Data: mean nearest-neighbour distance and density of states near the Fermi level of crystals that contain cobalt

Calculated mean nearest-neighbour distance and density of states near the Fermi level of 19 crystals that contain cobalt are given below. Method: WC. Program: SIESTA. Mean atomic mass: from the formula, not from the calculations.

```
crystal             structure  mean atomic mass (u)  mean nearest-neighbour distance (Å)  DOS within 0.2 eV of the Fermi level (states/eV per atom)
CoPt                   P4/mmm                 127.0                                2.630                                                       1.12
CoNi                     R-3m                  58.8                                2.445                                                       1.08
CoAg3                    Imm2                  95.6                                2.731                                                       1.04
BeCo3O4                 I-42m                  31.2                                1.746                                                       1.03
FeCo3              Cu3Au type                  58.2                                2.477                                                       1.03
Fe3Co2Ni               P4/mmm                  57.3                                2.429                                                       1.02
AlCo                     R-3m                  43.0                                2.474                                                       0.93
LaCoO3       cubic perovskite                  49.2                                2.053                                                       0.87
Co3SnC                  Pm-3m                  61.5                                2.065                                                       0.81
Al3Co2                  P-3m1                  39.8                                2.411                                                       0.79
Fe2Co2Ni3Pd              Pmm2                  64.0                                2.471                                                       0.73
La2MnCoO6                 R-3                  48.8                                2.022                                                       0.52
CoCu5Ag2                 P3m1                  74.1                                2.535                                                       0.49
Mn3CoB4                    Pm                  33.4                                1.981                                                       0.48
CoAuSn8                  C222                 120.6                                2.705                                                       0.40
Co2Ni2Si3Ge                Pm                  49.0                                2.280                                                       0.37
Al3Co                    Imm2                  35.0                                2.469                                                       0.35
CoSi2                fluorite                  38.4                                2.311                                                       0.34
CoAs2                    Pnnm                  69.6                                2.334                                                       0.34
```

Mean nearest-neighbour distance ranges from 1.746 Å for BeCo3O4 to 2.731 Å for CoAg3. In most cases, the larger the mean nearest-neighbour distance, the higher the mean atomic mass.

The tendency does not hold for AlCo and Co3SnC. Although the mean nearest-neighbour distance of AlCo (2.474 Å) is larger than that of Co3SnC (2.065 Å), its mean atomic mass (43.0 u) is lower than that of Co3SnC (61.5 u). Al3Co and LaCoO3 form another exception: Al3Co has the larger mean nearest-neighbour distance (2.469 Å against 2.053 Å), yet its mean atomic mass is lower (35.0 u against 49.2 u).